This table summarizes calculated values of effective hole mass and density for 9 crystals that contain titanium. Each value comes from PBEsol, as implemented in VASP 6.6.1.

| crystal | structure | hole mass (mₑ) | density (g/cm³) |
|---|---|---|---|
| MgTiAlInN4 | P3m1 | 0.6 | 4.7 |
| TiRhAs | half-Heusler | 0.6 | 7.6 |
| MgTiAl2O6 | P4/mmm | 0.7 | 4.0 |
| Sr2HfTiO6 | Fm-3m | 1.2 | 6.5 |
| YScTi2O7 | C2 | 1.6 | 3.8 |
| TiNi2O4 | spinel | 1.7 | 5.4 |
| MgTi2CdO6 | R3 | 1.9 | 5.0 |
| Sr2ZrTiO6 | I4/m | 2.0 | 5.3 |
| BaTiO3 | P3m1 | 3.6 | 5.7 |

The density ranges from 3.8 g/cm³ for YScTi2O7 to 7.6 g/cm³ for TiRhAs. Knowing the effective hole mass of a crystal in this set says little about its density. The mean density is 4.6 g/cm³ among the 3 crystals that contain magnesium and 5.7 g/cm³ among the remaining ones.